## Computed values of change in volume per atom and distance to the site's neighbours for point defects in crystals that contain lead

Listed below are 21 point defects in crystals that contain lead with their change in volume per atom and distance to the site's neighbours. The values were calculated in SevenNet at the SevenNet-l3i5 level.

| crystal | crystal structure | defect | change in volume (%) | mean distance to neighbours (Å) |
|---|---|---|---|---|
| SiGe2Pb | P-4m2 | Sb-doped, cell of 32 atoms | 2.220 | 2.68 |
| SnPb3Se4 | Pm-3m | 6.25% Cl | 0.511 | 3.18 |
| Pb4TeSe3 | Pm-3m | Al-doped, cell of 32 atoms | 0.486 | 3.01 |
| NbCoPb | half-Heusler | Mo-doped, cell of 24 atoms | 0.310 | 2.55 |
| BaTi2PbO6 | Imm2 | 12.5% Fe | 0.143 | 2.01 |
| TaAlPb2O6 | P4/mmm | N-doped, cell of 30 atoms | 0.080 | 1.99 |
| Ti2CdPb | Pmmm | Mg-doped, cell of 32 atoms | -0.050 | 3.01 |
| SrGePbO4 | P2_12_12_1 | N-doped, cell of 28 atoms | -0.123 | 1.85 |
| MnPbO4 | Cmmm | Cr-doped, −1.2% biaxial strain in the (001) plane, cell of 24 atoms | -0.127 | 1.98 |
| Pb4SeS3 | Cmmm | 6.25% Al, +1.5% biaxial strain in the (001) plane | -0.238 | 2.65 |
| SnPbTeSe | R3m | 25% Bi | -0.353 | 3.16 |
| Ti3Pb | P6_3/mmc | 16.7% Mg, +1.2% biaxial strain in the (0001) plane | -0.384 | 2.97 |
| Ba3Sr3Pb2O2 | P-4m2 | 8.33% Ca | -0.511 | 2.46 |
| ZrTiPb2O6 | Pmm2 | Bi-doped, cell of 30 atoms | -0.594 | 2.34 |
| SiPb | wurtzite | In-doped, cell of 36 atoms | -0.637 | 2.69 |
| Ba2TiPbO6 | Fm-3m | Sr-doped, cell of 30 atoms | -0.887 | 2.93 |
| Si3GePb3C5 | P3m1 | Sb-doped, cell of 36 atoms | -0.971 | 2.12 |
| Pb8Te3Se5 | P2/m | Li-doped, cell of 32 atoms | -1.768 | 3.09 |
| PbAs2O6 | P-31m | Ge-doped, cell of 27 atoms | -1.860 | 1.92 |
| Sn4PbSe5 | I4/mmm | 20% As | -2.141 | 2.98 |
| SnPb2Se3 | P-3m1 | Au-doped, cell of 24 atoms | -2.673 | 2.94 |

Within this table, no clear connection was found between the change in volume per atom of a crystal and its distance to the site's neighbours. The change in volume per atom ranged from -2.673 % for Au-doped SnPb2Se3 to 2.220 % for Sb-doped SiGe2Pb. The 3 crystals that contain germanium had a mean change in volume per atom of 0.375 %, the others one of -0.594 %.